I calculated the maximum gap near the Fermi level, maximum shift of a host atom and outward shift of the neighbours of 10 point defects in crystals that contain sulfur with GFN1-xTB in tblite 0.8.0. The results are in the table.

```
crystal     crystal structure                                                                 defect  max. gap near the Fermi level (eV)  max. shift of a host atom (Å)  mean outward shift of neighbours (Å)
W2Mo2Se5S3                 Pm                             Se vacancy (site 2 of 5), cell of 23 atoms                               0.523                            0.2                                -0.111
WMoSeS3                  P3m1                                     Mo-on-W antisite, cell of 24 atoms                               1.391                            0.0                                 0.026
WSeS                    P-6m2                                           Se vacancy, cell of 23 atoms                               0.367                            0.1                                -0.073
WMoSe3S                    Cm              W-on-Mo antisite (next to 3 S and 3 Se), cell of 24 atoms                               1.369                            0.0                                -0.032
WS2                  P6_3/mmc  S vacancy, +2.4% biaxial strain in the (0001) plane, cell of 23 atoms                               0.214                            0.1                                -0.059
WMoS4                   P-3m1                                     Mo-on-W antisite, cell of 48 atoms                               0.775                            0.0                                 0.025
W5Se4S6                    Cm                       Se-on-S antisite (site 4 of 6), cell of 30 atoms                               1.487                            0.0                                 0.015
WMoSe2S2                P-6m2                                           Se vacancy, cell of 23 atoms                               0.455                            0.2                                -0.125
MoSeS                       –                              Se-on-S antisite, sheet, cell of 36 atoms                               1.259                            0.0                                -0.001
W3MoSe4S4                  Cm                             Se vacancy (site 4 of 4), cell of 23 atoms                               0.234                            0.1                                -0.072
```

The outward shift of the neighbours ranges from -0.125 Å for the Se vacancy in WMoSe2S2 to 0.026 Å for the Mo-on-W antisite in WMoSeS3. On the whole, the maximum shift of a host atom is smaller where the outward shift of the neighbours is larger.